On the substitution energy and maximum gap near the Fermi level of point defects in crystals that contain germanium

Calculated values of the substitution energy and maximum gap near the Fermi level are given below for 9 point defects in crystals that contain germanium. They were obtained with LDA, using VASP 6.6.1.

```
crystal    crystal structure                                                               defect  substitution energy (eV)  max. gap near the Fermi level (eV)
Si5GeN8                  I-4                                           Sb-doped, cell of 28 atoms                      5.64                                1.53
Mg2SiGeN4                 Pc                                            C-doped, cell of 32 atoms                      4.65                                2.80
SrLi2GeS4              I-42m  Al-doped, +0.8% biaxial strain in the (001) plane, cell of 32 atoms                     -0.31                                2.06
Ge3N4                   P31c                                            O-doped, cell of 28 atoms                     -0.51                                1.85
Ge3Sn3N8                  Pm                                           Al-doped, cell of 28 atoms                     -2.20                                1.30
SiGe                    Pmm2                                           As-doped, cell of 24 atoms                      0.50                                0.36
Si3Ge                   P3m1                                           Mg-doped, cell of 36 atoms                      1.76                                0.23
Si4Ge5Sn                 I-4                                           Ga-doped, cell of 30 atoms                      0.23                                0.37
Si3Ge3N8                 P-6                                           Ga-doped, cell of 28 atoms                      3.52                                3.23
```

The largest maximum gap near the Fermi level in the table is found for Ga-doped Si3Ge3N8 (3.23 eV), and the smallest maximum gap near the Fermi level for Mg-doped Si3Ge (0.23 eV). When the entries are compared, no systematic connection is found between the maximum gap near the Fermi level and the substitution energy. The 5 crystals that contain nitrogen have a mean maximum gap near the Fermi level of 2.14 eV, while the mean for the remaining crystals is 0.76 eV. In each case the defect is neutral, and the energy is calculated for atoms exchanged with the pure elements.